**Computed band gap, surface energy and electron affinity across films that contain oxygen**

For 9 films that contain oxygen we calculated the band gap, surface energy and electron affinity with PBEsol in Quantum ESPRESSO, and the results are in the table below.

```
crystal           crystal structure    film  band gap (eV)  surface energy (J/m²)  electron affinity (eV)
TiO2(010)                    P2_1/c   9.7 Å          1.977                   2.20                    2.19
Al4SiO8(001)                   C2/m   7.4 Å          2.443                   1.75                    4.15
AlInO3(11-20)                   R3m   4.9 Å          1.226                   1.48                    4.91
MgZn3O4(010)                     Cm   4.9 Å          1.901                   1.17                    3.95
GeSnO4(100)                 P-42_1m   6.9 Å          1.829                   1.09                    6.20
Li2NbSbO6(11-20)                R-3   5.1 Å          2.578                   0.97                    4.07
SiO2(100)                    Pna2_1   5.1 Å          5.652                   0.70                    2.75
GeO2(100)                  P4_12_12   7.5 Å          2.680                   0.41                    4.87
LiNbO3(0001)                    R-3  14.2 Å          3.985                   0.28                    2.76
```

The band gap ranges from 1.226 eV for AlInO3(11-20) up to 5.652 eV for SiO2(100). On the whole, the band gap and the surface energy move in opposite directions: a larger band gap tends to come with a lower surface energy.

The trend breaks for Al4SiO8(001) and GeSnO4(100). Al4SiO8(001) has a band gap of 2.443 eV and GeSnO4(100) one of 1.829 eV, yet the surface energy is 1.75 J/m² for Al4SiO8(001) and 1.09 J/m² for GeSnO4(100), so higher for Al4SiO8(001). TiO2(010) and AlInO3(11-20) are a further case. With a band gap of 1.977 eV against 1.226 eV, TiO2(010) has the larger band gap, and still its surface energy is higher: 2.20 J/m² for TiO2(010), 1.48 J/m² for AlInO3(11-20).